## Calculated mean nearest-neighbour distance, band gap and formation energy of crystals that contain aluminium

Using LDA in CP2K, we calculated the mean nearest-neighbour distance, band gap and formation energy of 8 crystals that contain aluminium, and the results are collected in the table below. The mean atomic mass needs no calculation of this kind, as it follows from the formula alone.

```
crystal,structure,mean nearest-neighbour distance (Å),band gap (eV),formation energy (eV/atom),mean atomic mass (u)
Al3Ga2InTe6,Cm,2.85,0.00,-0.28,91.73
Y2Sc2AlInN6,P2/m,2.24,0.65,-1.64,41.13
AlGa2InAs4,Cm,2.46,0.36,-0.31,72.62
Al3Ga4N7,R3m,1.90,2.61,-1.21,32.71
AlGa2P3,P-3m1,2.52,0.00,-0.16,43.23
YAlIn2N4,Ama2,1.99,0.77,-0.93,50.19
TiAl2,I4_1/amd,2.68,0.00,-0.48,33.94
Sc2AlInN4,Cmmm,2.15,0.77,-1.51,35.97
```

For formation energy, AlGa2P3 sits at the upper end of the table with -0.16 eV/atom and Y2Sc2AlInN6 at the lower end with -1.64 eV/atom. As a loose trend, the formation energy is lower in those crystals whose band gap is larger. The comparison of Al3Ga4N7 with Y2Sc2AlInN6 goes against the trend. With 2.61 eV to 0.65 eV, Al3Ga4N7 has the larger band gap, but with -1.21 eV/atom to -1.64 eV/atom, its formation energy is the higher of the two. Averaged over the 4 crystals that contain nitrogen, the formation energy is -1.32 eV/atom. For the others, it is -0.31 eV/atom.

Calculations of this type do not settle whether every crystal listed here can be made, and some of them are purely hypothetical.